# Table of change in volume per atom, substitution energy and distance to the site's neighbours for tungsten-doped crystals

The table lists the change in volume per atom, substitution energy and distance to the site's neighbours of 8 tungsten-doped crystals, calculated with LDA in VASP.

| crystal | crystal structure | defect | change in volume (%) | substitution energy (eV) | mean distance to neighbours (Å) |
|---|---|---|---|---|---|
| Li | hcp | W-doped, cell of 48 atoms | -3.5 | 4.2 | 2.799 |
| ZrTi3Si4 | Pm | W-doped, cell of 32 atoms | -1.7 | 1.7 | 2.612 |
| Zr2NbC2N | P-3m1 | W-doped, cell of 24 atoms | -0.9 | 1.2 | 2.217 |
| TaNbC2 | P-6m2 | W-doped, cell of 36 atoms | -0.5 | 0.1 | 2.206 |
| TaNb3CN3 | P4mm | W-doped, cell of 32 atoms | -0.3 | 2.0 | 2.177 |
| AlIn3O6 | R3 | W-doped, cell of 40 atoms | -0.3 | 2.0 | 2.062 |
| HfTiN2 | P4/mmm | W-doped, cell of 32 atoms | 0.2 | 3.5 | 2.207 |
| HfTi2CN2 | P-3m1 | W-doped, cell of 24 atoms | 0.3 | 2.4 | 2.164 |

Of all entries, W-doped HfTi2CN2 has the largest change in volume per atom (0.3 %) and W-doped Li the smallest change in volume per atom (-3.5 %). Crystals with a larger distance to the site's neighbours mostly have a smaller change in volume per atom. W-doped HfTiN2 and W-doped TaNb3CN3 go against this tendency. W-doped HfTiN2 has the larger distance to the site's neighbours (2.207 Å against 2.177 Å), yet its change in volume per atom is larger: 0.2 % against -0.3 %. The mean change in volume per atom is -0.2 % among the 4 crystals that contain nitrogen and -1.5 % among the rest.

Defect energies are given for neutral defects, with atoms exchanged with the pure elements.